This table collects calculated transverse speed of sound and volume per atom for 10 crystals of three elements. All values come from PBEsol calculations carried out in VASP.

```
crystal   structure  transverse speed of sound (km/s)  volume per atom (Å³)
Hg3PbTe4      Pm-3m                             1.340                  28.7
KMgBi        P4/nmm                             1.720                  33.0
ZrHfO4         R-3m                             3.669                  10.7
MgScB4         Pmmm                             7.164                   9.6
AlGa2Co2      P-3m1                             3.274                  13.2
K3AgCl4       Pm-3m                             1.966                  27.3
Y3GaN4        P-4m2                             2.462                  16.0
HfWSi          Ima2                             2.904                  16.0
Be2TeSe       I-42d                             3.109                  19.4
In3NiAg        P3m1                             1.997                  19.5
```

A larger volume per atom generally goes with a lower transverse speed of sound in this table, with some exceptions. One exception is Be2TeSe: its volume per atom of 19.4 Å³ is larger than the 16.0 Å³ of Y3GaN4, but its transverse speed of sound, 3.109 km/s, is higher than that of Y3GaN4, 2.462 km/s.